Computed band gaps for crystals that contain scandium

Using Quantum ESPRESSO at the AM05 level, I obtained the band gaps of 7 crystals that contain scandium, as listed below. Before these calculations, I relaxed the crystal structures with r2SCAN. I obtained the mean atomic mass from the formula of each crystal, not from the calculations.

| crystal | structure | mean atomic mass (u) | band gap (eV) |
|---|---|---|---|
| La2ScAlO6 | P4/mmm | 44.58 | 2.846 |
| Sc2CdTe4 | I-4 | 101.82 | 1.399 |
| NaScHfTiO6 | F-43m | 39.03 | 1.166 |
| Y3Sc2AlN6 | Cm | 38.97 | 0.238 |
| YSc5N6 | C2/m | 33.14 | 0.000 |
| ScBP2 | P-3m1 | 29.43 | 0.000 |
| LaSc6GaN8 | C2/m | 36.90 | 0.000 |

The 3 crystals that contain nitrogen have a mean band gap of 0.079 eV. For the others the mean is 1.353 eV. In most cases, the crystal with the larger band gap also has the higher mean atomic mass. The tendency does not hold for La2ScAlO6 and Sc2CdTe4: although the band gap of La2ScAlO6 (2.846 eV) is larger than that of Sc2CdTe4 (1.399 eV), the mean atomic mass of La2ScAlO6 (44.58 u) is lower than that of Sc2CdTe4 (101.82 u).